The table gives band gaps for 7 crystals that contain arsenic, calculated with PW91 in VASP 6.6.1. Relaxation of the structures was done first, with PBEsol. The column of mean atomic mass needs no calculation, only the formula. Whether every one of these crystals can actually be made is not something these calculations reveal. Some are known only on paper.

```
crystal             mean atomic mass (u)  band gap (eV)
Al3Ga2InAs4P2 (P1)                  58.1           1.19
Al3Ga2InAs6 (Cm)                    65.4           0.88
AlGa2As3 (P3m1)                     65.2           0.70
Al2GaInSbAs5 (Cm)                   73.5           0.31
FeAs4 (C2/c)                        71.1           0.20
Ru2AsP (Pmn2_1)                     77.0           0.00
Al2GaSb2As5 (Cm)                    74.2           0.00
```

The 3 crystals that contain indium have a mean band gap of 0.79 eV. The others average 0.22 eV. A larger band gap tends to go with a lower mean atomic mass, though not in every case. One exception: Al3Ga2InAs6 has a larger band gap than AlGa2As3, 0.88 eV against 0.70 eV, but a higher mean atomic mass, 65.4 u against 65.2 u.